Computed distance to the site's neighbours and change in volume per atom for point defects in crystals that contain titanium

I ran PBE+D3(BJ) calculations in VASP for 11 point defects in crystals that contain titanium, and the table below gives the distance to the site's neighbours and change in volume per atom that came out of them.

| crystal | crystal structure | defect | mean distance to neighbours (Å) | change in volume (%) |
|---|---|---|---|---|
| TiSe2 | CdI2 type | 5.56% P | 2.42 | -1.2 |
| TiBrN | Pmmn | 12.5% S | 2.42 | -1.2 |
| TiAsCl | P3m1 | 11.1% S, −1% biaxial strain in the (0001) plane | 2.41 | -0.7 |
| Ti2Pt3Se10 | P-3m1 | 16.7% Al | 2.55 | 0.1 |
| ZrTiS4 | P-3m1 | Ga-doped, cell of 24 atoms | 2.47 | 0.2 |
| TiPtTe2Se2 | Pm | Br-doped, cell of 24 atoms | 2.80 | 0.4 |
| TiSn3Se8 | P-3m1 | Sb-doped, cell of 36 atoms | 2.75 | 0.4 |
| TiSnTe2S2 | P3m1 | P-doped, cell of 24 atoms | 2.54 | 0.6 |
| TiMoSe2S2 | P3m1 | Bi-doped, cell of 36 atoms | 2.88 | 1.3 |
| HfTiSn2S8 | Cm | Bi-doped, cell of 24 atoms | 2.68 | 1.7 |
| ZrTiSe4 | P2/m | 12.5% Bi, −1.5% biaxial strain in the (100) plane | 2.98 | 3.6 |

The distance to the site's neighbours and the change in volume per atom broadly go together here, so that a larger distance to the site's neighbours usually comes with a larger change in volume per atom. Br-doped TiPtTe2Se2 and Bi-doped HfTiSn2S8 go against the trend. With a distance to the site's neighbours of 2.80 Å, Br-doped TiPtTe2Se2 lies above Bi-doped HfTiSn2S8 at 2.68 Å, while its change in volume per atom is smaller, at 0.4 % against 1.7 %.